**Calculated volume per atom and Poisson's ratio of crystals of four elements**

The table collects calculated volume per atom and Poisson's ratio for 15 crystals of four elements. The method was MACE-MPA-0, and the program MACE 0.3.16.

\begin{tabular}{lrr}
\hline
crystal & volume per atom (Å³) & Poisson's ratio \\
\hline
TiCdH2O4 (Pm) & 9.991 & 0.2807 \\
AlIn2RuO6 (R-3) & 11.172 & 0.3211 \\
Hf2Mo2CN3 (P3m1) & 11.337 & 0.3145 \\
Mg3ZnSn2O8 (R-3m) & 11.703 & 0.3134 \\
ZrHf2CN2 (I4/mmm) & 12.017 & 0.2489 \\
TiCd2SnO6 (R3) & 12.912 & 0.3674 \\
Y2ScAlO6 (P-6m2) & 12.981 & 0.3088 \\
Sc2AlInN4 (P-4m2) & 13.791 & 0.3480 \\
WMoTe2O12 (P4/mmm) & 14.091 & 0.2359 \\
Ba2ZrSnO6 (Fm-3m) & 15.001 & 0.2522 \\
Sr2ZrPbO6 (Fm-3m) & 15.197 & 0.2945 \\
Ti3TaSi2Ge2 (Pmmm) & 15.770 & 0.3422 \\
Ba2ZrPbO6 (P4/mmm) & 15.914 & 0.2716 \\
Ru2Os2GeSn3 (P1) & 16.711 & 0.2958 \\
Mn2InCuTe4 (I-42m) & 31.929 & 0.3379 \\
\hline
\end{tabular}

In this table, Poisson's ratio and volume per atom show no clear relation to each other. No crystal in the table exceeds Mn2InCuTe4 in volume per atom, which reaches 31.929 Å³ there, and none falls below TiCdH2O4, at 9.991 Å³. Averaged over the 3 crystals that contain indium, the volume per atom is 18.964 Å³. Over the remaining crystals it is 13.635 Å³. With a Poisson's ratio of 0.3422, Ti3TaSi2Ge2 is very close to Mn2InCuTe4, at 0.3379. The volume per atom is another matter: 15.770 Å³ for Ti3TaSi2Ge2, 31.929 Å³ for Mn2InCuTe4.